# Mean nearest-neighbour distance and density of crystals that contain ruthenium

For 14 crystals that contain ruthenium, the mean nearest-neighbour distance and density were obtained from PBE calculations carried out in CP2K 2026.2, and the results are compiled below.

```
crystal       structure  mean nearest-neighbour distance (Å)  density (g/cm³)
Ir3RuO8            C2/m                                1.970            10.32
TaRuCN              R3m                                2.067            11.74
Sc2Cu3Ru3C2       P-4m2                                2.166             7.61
RuP4             P2_1/c                                2.224             4.78
CoRuSi4          P4/mmm                                2.339             5.40
Co3RuSi2Ge2          Cm                                2.370             7.47
IrRuGe           P4/nmm                                2.508            13.19
Al6Cu2Ru         I4/mmm                                2.516             4.34
TiCo3Ru3Mo           Pm                                2.581             9.94
Al2RhRu          P4/mmm                                2.589             7.91
Al3Ru2W3           Pmm2                                2.645            11.63
Nb3Al3Ru2          Pmm2                                2.675             7.33
RhRu3        Cu3Au type                                2.705            12.04
Ta4Al3Ru          Im-3m                                2.774            11.44
```

For the crystals considered here, density and mean nearest-neighbour distance vary largely independently of each other. TaRuCN and Al3Ru2W3 have nearly the same density (11.74 g/cm³ and 11.63 g/cm³) but clearly different mean nearest-neighbour distances (2.067 Å and 2.645 Å). The mean nearest-neighbour distances range from 1.970 Å for Ir3RuO8 to 2.774 Å for Ta4Al3Ru.